Below are 10 crystals of space group P3m1 with their net spin moments per atom. We computed them with PBE, using GPAW. All crystal structures had been relaxed with PBEsol before these calculations. The mean atomic mass is not a calculated result. It follows from the formula.

| crystal | net moment per atom (μB) | mean atomic mass (u) |
|---|---|---|
| MnCd3As2I2 | 0.6 | 99.5 |
| Ti2Sn2Pb3C3 | 0.2 | 99.1 |
| Co2Ni2PdPt | 0.9 | 89.5 |
| Co6Ag5Ru3 | 0.6 | 85.4 |
| CrCdTeS | 0.9 | 81.0 |
| MnSnSbN | 0.7 | 77.4 |
| Mn3TeSe2 | 1.6 | 75.1 |
| Co2Ni2SiGe | 0.0 | 56.0 |
| Co3SiGe | 0.3 | 55.5 |
| Ti2MnCN2 | 0.3 | 31.8 |

There is no clear trend between net spin moment per atom and mean atomic mass among these crystals.